Calculated density and volume per atom of crystals that contain scandium

Using PBE in VASP, we calculated the density and volume per atom of 11 crystals that contain scandium, and the results are collected in the table below. The mean atomic mass in the table is not a calculated result, but follows directly from each formula.

```
crystal      structure  density (g/cm³)  mean atomic mass (u)  volume per atom (Å³)
Sc3Be       Cu3Au type              3.0                 35.97                 20.05
Sc4Zn            Im-3m              3.2                 49.04                 25.59
Sc4AlAs          F-43m              3.5                 46.95                 22.12
Sc2SiSe           R-3m              4.0                 49.24                 20.69
ScTiSe           P-6m2              4.9                 57.26                 19.48
ScGa2N3         Cmc2_1              5.0                 37.74                 12.65
Sc2GaSbAs2        P4mm              5.2                 71.87                 22.79
Sc3W             Fm-3m              6.5                 79.68                 20.51
YSc2Pt2          P-3m1              8.6                113.80                 22.10
ScPt         CsCl type             11.0                120.02                 18.05
ScOs3           I4/mmm             16.6                153.91                 15.43
```

For density, ScOs3 sits at the upper end of the table with 16.6 g/cm³ and Sc3Be at the lower end with 3.0 g/cm³. As a loose trend, the mean atomic mass is higher in those crystals whose density is higher. The comparison of ScGa2N3 with Sc4Zn goes against the trend. With 5.0 g/cm³ to 3.2 g/cm³, ScGa2N3 has the higher density, but with 37.74 u to 49.04 u, its mean atomic mass is the lower of the two. Heavier atoms do not guarantee a denser crystal. Sc4Zn has them, yet its volume per atom, 25.59 Å³, is enough larger than that of ScGa2N3, 12.65 Å³, to leave it the less dense of the two. PBE typically predicts slightly larger volumes than experiment, and hence slightly lower densities.